Calculated minimum direct gap, effective electron mass and lattice parameter c of crystals of space group P-1 that contain fluorine

The table below lists the minimum direct gap, effective electron mass and lattice parameter c of 9 crystals of space group P-1 that contain fluorine, calculated with HSE06+D3 in VASP.

| crystal | minimum direct gap (eV) | electron mass (mₑ) | c (Å) |
|---|---|---|---|
| PTeH2C8F3 | 1.797 | 4.6 | 16.279 |
| PH2SeC8F3 | 2.273 | 3.8 | 16.232 |
| PH2C8OF3 | 2.339 | 3.4 | 15.799 |
| PH2C8SF3 | 2.492 | 3.3 | 16.129 |
| SnH22C16Br6N2F2 | 3.363 | 2.3 | 11.107 |
| SiH22C16Br6N2F2 | 3.641 | 2.0 | 10.908 |
| TeH2C10O2F4 | 3.706 | 1.1 | 10.648 |
| H2SeC10O2F4 | 4.118 | 1.0 | 10.920 |
| H2C10SO2F4 | 4.256 | 1.0 | 10.956 |

The data suggest that the effective electron mass is generally larger in crystals whose lattice parameter c is larger. An exception is H2C10SO2F4: its lattice parameter c (10.956 Å) is larger than that of SiH22C16Br6N2F2 (10.908 Å), yet its effective electron mass (1.0 mₑ) is smaller than that of SiH22C16Br6N2F2 (2.0 mₑ).